A table of films with (010) faces with their surface energy and electron affinity

The table below lists the surface energy and electron affinity of 14 films with (010) faces, all calculated with r2SCAN in the unnamed plane-wave code.

| crystal | crystal structure | film | surface energy (J/m²) | electron affinity (eV) |
|---|---|---|---|---|
| AlBN2(010) | Pmc2_1 | 10.1 Å | 3.04 | 2.836 |
| MgZn2CdO4(010) | Amm2 | 8.0 Å | 2.27 | 5.040 |
| SiO2(010) | Pna2_1 | 17.8 Å | 2.16 | 3.724 |
| MgSc2GeO6(010) | P2_1/c | 5.3 Å | 1.47 | 2.649 |
| YGaIn2N4(010) | Cm | 5.4 Å | 1.37 | 3.755 |
| MgVO3(010) | Cmcm | 15.2 Å | 0.88 | 3.754 |
| SrCaZn4P4(010) | C2/m | 8.0 Å | 0.79 | 2.558 |
| In3AsP2(010) | Imm2 | 18.9 Å | 0.72 | 4.233 |
| MgGeP2(010) | Pna2_1 | 16.3 Å | 0.70 | 4.018 |
| Ga3In3Sb2As4(010) | Cm | 6.4 Å | 0.61 | 4.471 |
| Cd2HgSeS2(010) | Cm | 4.1 Å | 0.29 | 3.927 |
| SrSnS3(010) | Pnma | 3.9 Å | 0.24 | 3.772 |
| CsCN(010) | Amm2 | 8.6 Å | 0.16 | 0.952 |
| Ag2SnTe2Se(010) | Cmc2_1 | 6.7 Å | 0.15 | 4.374 |

In this set of crystals, knowing the surface energy tells us little about the electron affinity. If we sort by surface energy, AlBN2(010) comes out on top with 3.04 J/m² and Ag2SnTe2Se(010) ends up last with 0.15 J/m². Among the crystals, 4 contain oxygen. Their surface energy averages 1.70 J/m², and that of the other crystals averages 0.81 J/m².